The transverse speed of sound and mean nearest-neighbour distance of 8 crystals that contain tin were computed at the LDA level with VASP. The table below gives the results.

\begin{tabular}{lrrr}
\hline
crystal & structure & transverse speed of sound (km/s) & mean nearest-neighbour distance (Å) \\
\hline
TiSnO3 & cubic perovskite & 4.0 & 2.0957 \\
BaCaSn2O6 & P4/mmm & 3.8 & 2.1745 \\
SiSn & P-6m2 & 2.8 & 2.4709 \\
GeSnS2 & Cm & 2.6 & 2.6206 \\
Sn3PbS4 & Pm-3m & 2.4 & 2.8678 \\
Ba6GeSnO2 & Fm-3m & 2.2 & 2.8636 \\
SiSn & NiAs type & 2.1 & 2.8006 \\
PtSn2 & fluorite & 1.6 & 2.7802 \\
\hline
\end{tabular}

Across the table, the mean nearest-neighbour distance ranged from 2.0957 Å for TiSnO3 to 2.8678 Å for Sn3PbS4. Where the transverse speed of sound was higher, the mean nearest-neighbour distance was usually smaller. An exception appeared between Sn3PbS4 and PtSn2. The transverse speed of sound was 2.4 km/s for Sn3PbS4 and 1.6 km/s for PtSn2, but the mean nearest-neighbour distance was 2.8678 Å and 2.7802 Å, so the mean nearest-neighbour distance of Sn3PbS4 was larger.